For 19 crystals of space group R32 that contain oxygen, I computed the minimum optical phonon frequency and volume per atom with MACE at the MACE-MPA-0 level, and the results are collected in the following table.

```
crystal    min. optical phonon at Γ (cm⁻¹)  volume per atom (Å³)
SnPbBi2O6                             −116                 17.54
LaIn2SbO6                             −170                 14.21
BaSc2SnO6                             −168                 14.05
BaSc2TiO6                             −315                 13.66
LaSc2BiO6                             −112                 13.58
BaSc2ZrO6                             −247                 13.57
BaSc2HfO6                             −223                 13.49
LaIn2BO6                               −76                 13.15
SrSc2NbO6                             −262                 13.08
LaTi2BiO6                              −94                 12.60
BaAl2PbO6                             −135                 11.68
BaNbAl2O6                             −287                 11.33
BaZrAl2O6                             −249                 11.24
CaTiRu2O6                             −300                 11.06
LaCo2BO6                              −111                 10.89
LaYAl2O6                               −76                 10.82
LaAl2RuO6                             −227                 10.52
VCrO3                                  198                 10.48
CaHfAl2O6                             −208                 10.08
```

The volume per atom does not follow the minimum optical phonon frequency in any evident way here.

I list imaginary phonon frequencies in the table as negative numbers. Wherever one appears, the structure is not stable in this form.